The table lists the longitudinal speed of sound and elastic constant C11 of 10 crystals that contain zirconium, calculated with PBE in VASP.

\begin{tabular}{lrr}
\hline
crystal & longitudinal speed of sound (km/s) & C11 (GPa) \\
\hline
ZrNbC2 (P4/mmm) & 8.5 & 494.84 \\
Zr4C3N (Pm-3m) & 8.3 & 482.81 \\
ZrHfBe10 (P6/mmm) & 7.7 & 257.57 \\
ZrAl3 (I4/mmm) & 7.3 & 209.35 \\
MgZrO3 (R-3) & 7.2 & 274.14 \\
Zr3Si3N8 (R3) & 7.0 & 200.82 \\
Ba2ZrTiO6 (P4mm) & 6.5 & 280.61 \\
ZrSiSe (P4/nmm) & 5.1 & 223.87 \\
ZrZn2 (cubic Laves) & 4.9 & 174.68 \\
ZrGeTe (P4/nmm) & 3.4 & 163.01 \\
\hline
\end{tabular}

Crystals with a higher longitudinal speed of sound tend to have a higher elastic constant C11. ZrAl3 has a higher longitudinal speed of sound than Ba2ZrTiO6, 7.3 km/s against 6.5 km/s. Its elastic constant C11 is nevertheless lower, 209.35 GPa against 280.61 GPa. The highest longitudinal speed of sound in the table belongs to ZrNbC2, at 8.5 km/s, and the lowest to ZrGeTe, at 3.4 km/s.